For 10 point defects in crystals that contain phosphorus, the defect formation energy, maximum shift of a host atom and outward shift of the neighbours were obtained from SevenNet-l3i5+D3(BJ) calculations carried out with SevenNet, and the results are collected in the following table.

\begin{tabular}{lrrrrr}
\hline
crystal & crystal structure & defect & defect formation energy (eV) & max. shift of a host atom (Å) & mean outward shift of neighbours (Å) \\
\hline
B6P & R-3m & P vacancy, cell of 27 atoms & 6.34 & 0.1 & 0.01 \\
BaSrPI & R3m & Ba vacancy, cell of 27 atoms & 3.61 & 0.2 & 0.19 \\
GaIn5Sb2P4 & C222 & In-on-P antisite, cell of 24 atoms & 1.54 & 0.2 & 0.18 \\
InP & wurtzite & In vacancy, cell of 35 atoms & 3.10 & 0.3 & -0.25 \\
AlIn3P4 & P-43m & Al-on-P antisite, cell of 32 atoms & 2.24 & 0.3 & 0.12 \\
In3As2P & P3m1 & In vacancy (next to 3 As and 1 P), cell of 23 atoms & 2.10 & 0.3 & -0.34 \\
AlP & zinc blende & P vacancy, cell of 53 atoms & 4.05 & 0.4 & -0.36 \\
LiPF6 & R-3 & F vacancy, +3\% biaxial strain in the (0001) plane, cell of 31 atoms & 4.07 & 0.4 & 0.09 \\
Ga2In4As3P3 & Cm & In vacancy (site 4 of 4), cell of 23 atoms & 2.29 & 0.5 & -0.33 \\
AlIn4Sb2P3 & R3m & P vacancy (site 2 of 3), cell of 29 atoms & 2.09 & 0.7 & -0.43 \\
\hline
\end{tabular}

As a rule, those crystals whose maximum shift of a host atom is larger have an outward shift of the neighbours that is smaller. Not every crystal fits. The F vacancy in LiPF6 has a larger maximum shift of a host atom than the In vacancy in In3As2P (0.4 Å against 0.3 Å), but a larger outward shift of the neighbours (0.09 Å against −0.34 Å). A mean maximum shift of a host atom of 0.5 Å is found for the 3 entries that contain aluminium, against 0.3 Å for the rest of the table. Each defect is taken to be neutral, and its energy is for atoms exchanged with the pure elements.